**Table of Poisson's ratio, density and estimated Vickers hardness for crystals that contain phosphorus**

This section collects Poisson's ratio, density and estimated Vickers hardness for 14 crystals that contain phosphorus. All values are my own PBEsol results from VASP. I cannot tell from these calculations whether every crystal listed can be made, and some are known only on paper.

```json
[
  {"crystal": "B4PN3", "structure": "P-43m", "Poisson's ratio": 0.15, "density (g/cm³)": 3.317, "estimated Vickers hardness (GPa)": 40.4},
  {"crystal": "Al3PN2", "structure": "I-4m2", "Poisson's ratio": 0.29, "density (g/cm³)": 2.941, "estimated Vickers hardness (GPa)": 10.7},
  {"crystal": "Al2Ga3AsP4", "structure": "Cm", "Poisson's ratio": 0.26, "density (g/cm³)": 3.700, "estimated Vickers hardness (GPa)": 7.3},
  {"crystal": "GaAlP2", "structure": "Pmn2_1", "Poisson's ratio": 0.26, "density (g/cm³)": 3.248, "estimated Vickers hardness (GPa)": 7.2},
  {"crystal": "AlGa2InP4", "structure": "P-42m", "Poisson's ratio": 0.27, "density (g/cm³)": 3.925, "estimated Vickers hardness (GPa)": 6.7},
  {"crystal": "InBAsP", "structure": "Pmm2", "Poisson's ratio": 0.30, "density (g/cm³)": 5.159, "estimated Vickers hardness (GPa)": 6.4},
  {"crystal": "Ga4Sb2AsP", "structure": "I-42m", "Poisson's ratio": 0.25, "density (g/cm³)": 5.254, "estimated Vickers hardness (GPa)": 5.6},
  {"crystal": "AlIn2P3", "structure": "Imm2", "Poisson's ratio": 0.29, "density (g/cm³)": 4.104, "estimated Vickers hardness (GPa)": 5.5},
  {"crystal": "AlIn5P6", "structure": "Pmm2", "Poisson's ratio": 0.29, "density (g/cm³)": 4.449, "estimated Vickers hardness (GPa)": 5.2},
  {"crystal": "Al2GaSb2P", "structure": "Cm", "Poisson's ratio": 0.27, "density (g/cm³)": 4.271, "estimated Vickers hardness (GPa)": 5.2},
  {"crystal": "Al2In2As3P", "structure": "Pmm2", "Poisson's ratio": 0.28, "density (g/cm³)": 4.533, "estimated Vickers hardness (GPa)": 5.1},
  {"crystal": "Al3GaSb3P", "structure": "Cm", "Poisson's ratio": 0.27, "density (g/cm³)": 4.250, "estimated Vickers hardness (GPa)": 4.9},
  {"crystal": "In3AsP2", "structure": "I-4m2", "Poisson's ratio": 0.29, "density (g/cm³)": 5.063, "estimated Vickers hardness (GPa)": 4.6},
  {"crystal": "InP", "structure": "P4_2/mnm", "Poisson's ratio": 0.34, "density (g/cm³)": 4.518, "estimated Vickers hardness (GPa)": 3.2}
]
```

Crystals with a higher estimated Vickers hardness mostly have a lower density. InBAsP and Al3GaSb3P go against this: InBAsP has the higher estimated Vickers hardness of the two (6.4 GPa against 4.9 GPa), yet its density is higher (5.159 g/cm³ against 4.250 g/cm³).

Among the 5 entries that contain arsenic, the density averages 4.742 g/cm³. The remaining crystals average 3.891 g/cm³. Although the estimated Vickers hardness of Ga4Sb2AsP (5.6 GPa) is close to that of AlIn2P3 (5.5 GPa), their values of density, 5.254 g/cm³ and 4.104 g/cm³, are well separated. Of all entries, Ga4Sb2AsP shows the highest density (5.254 g/cm³) and Al3PN2 the lowest (2.941 g/cm³).